Crystals that contain manganese and their calculated transverse speed of sound, mean nearest-neighbour distance and bulk modulus

Using MACE-MPA-0 in MACE, we obtain the transverse speed of sound, mean nearest-neighbour distance and bulk modulus of 12 crystals that contain manganese. The table below lists the results.

| crystal | structure | transverse speed of sound (km/s) | mean nearest-neighbour distance (Å) | bulk modulus (GPa) |
|---|---|---|---|---|
| Mn3B | Cmcm | 4.1 | 2.09 | 225 |
| V2MnFe | P4/mmm | 3.6 | 2.48 | 211 |
| MnFe7B4 | Cmm2 | 4.4 | 2.14 | 210 |
| MnNi2Pt | C2/m | 2.6 | 2.59 | 171 |
| MnAlIn2O6 | P-6m2 | 3.4 | 1.98 | 170 |
| HfNb2MnP2 | Pmn2_1 | 2.7 | 2.51 | 157 |
| Mn3InC | Pm-3m | 3.3 | 2.16 | 141 |
| MnFe2 | P-3m1 | 3.2 | 2.44 | 115 |
| Mn2NiAg | P4/mmm | 2.4 | 2.61 | 114 |
| Mn2AlGaIn2 | P4mm | 2.0 | 2.67 | 64 |
| MnSb4 | C2/m | 1.9 | 2.64 | 34 |
| Mn2TeS | P-6m2 | 2.0 | 2.66 | 33 |

The mean nearest-neighbour distance is largest for Mn2AlGaIn2, at 2.67 Å, and smallest for MnAlIn2O6, at 1.98 Å. On the whole, the mean nearest-neighbour distance falls as the transverse speed of sound rises, with some exceptions.

The tendency does not hold for V2MnFe and Mn3InC. With 3.6 km/s against 3.3 km/s, V2MnFe has the higher transverse speed of sound, yet its mean nearest-neighbour distance is larger: 2.48 Å against 2.16 Å. Likewise, MnFe7B4 has a higher transverse speed of sound than MnAlIn2O6 (4.4 km/s versus 3.4 km/s) and still has a mean nearest-neighbour distance that is larger, with 2.14 Å against 1.98 Å.